We report the surface energy and mean nearest-neighbour distance of 9 films that contain tantalum. Each value was calculated with PET-OMAD-S, as implemented in UPET.

```
crystal          crystal structure    film  surface energy (J/m²)  mean nearest-neighbour distance (Å)
Ta3WMo2(010)                  Amm2   6.4 Å                    3.5                               2.6179
TaInO4(001)                   P2/c   5.2 Å                    1.3                               1.9109
TaMoCN(11-20)                P-6m2   7.2 Å                    1.5                               2.0509
TaW(010)                      Cmmm  18.5 Å                    3.0                               2.7443
Hf2TaC3(100)                  C2/m  13.6 Å                    1.9                               2.2066
Ti2TaW3(11-20)                P3m1   4.5 Å                    2.7                               2.5530
TaWN2(11-20)                  P3m1   6.1 Å                    1.4                               1.9789
HfTiTaN3(11-20)               P3m1   4.6 Å                    2.7                               2.0971
TaNbC2(11-20)                P-6m2   4.5 Å                    2.6                               2.1021
```

The highest surface energy in the set belongs to Ta3WMo2(010), at 3.5 J/m², while TaInO4(001) has the lowest surface energy, at 1.3 J/m². The mean nearest-neighbour distance mostly increases together with the surface energy. HfTiTaN3(11-20) departs from this trend. Its surface energy is higher than that of Hf2TaC3(100) (2.7 J/m² against 1.9 J/m²), yet its mean nearest-neighbour distance is smaller (2.0971 Å against 2.2066 Å).